Calculated mean nearest-neighbour distance, lattice parameter b, density of states near the Fermi level and lattice parameter c of crystals of space group P2/m that contain tungsten

In VASP 6.6.1, with r2SCAN+rVV10, the mean nearest-neighbour distance, lattice parameter b, density of states near the Fermi level and lattice parameter c were calculated for 11 crystals of space group P2/m that contain tungsten, and the table reports the results.

```
crystal  mean nearest-neighbour distance (Å)  b (Å)  DOS within 0.2 eV of the Fermi level (states/eV per atom)  c (Å)
WSnS4                                   2.44  3.460                                                        0.3   6.50
TaW3                                    2.75  4.499                                                        0.3   5.28
NbW3                                    2.75  4.507                                                        0.3   5.29
W3Mo                                    2.73  4.456                                                        0.4   5.23
PtWS4                                   2.40  3.413                                                        0.4   6.19
PtWSe4                                  2.53  3.551                                                        0.5   6.50
PtWTe4                                  2.71  3.776                                                        0.5   7.08
ZrWSe4                                  2.59  3.541                                                        0.5   6.23
AlW3                                    2.67  4.401                                                        0.6   5.28
ZrWTe4                                  2.78  3.750                                                        0.6   6.83
TiW3                                    2.69  4.445                                                        0.8   5.19
```

At 4.507 Å, the lattice parameter b of NbW3 is the largest in the set. That of PtWS4, 3.413 Å, is the smallest. Where the mean nearest-neighbour distance is larger, the lattice parameter b is usually larger too. With a mean nearest-neighbour distance of 2.78 Å, ZrWTe4 exceeds W3Mo (2.73 Å) in this respect, yet the lattice parameter b of ZrWTe4, 3.750 Å, is smaller than that of W3Mo, 4.456 Å. Averaged over the 3 crystals that contain platinum, the lattice parameter b comes to 3.580 Å. For the others the mean is 4.132 Å.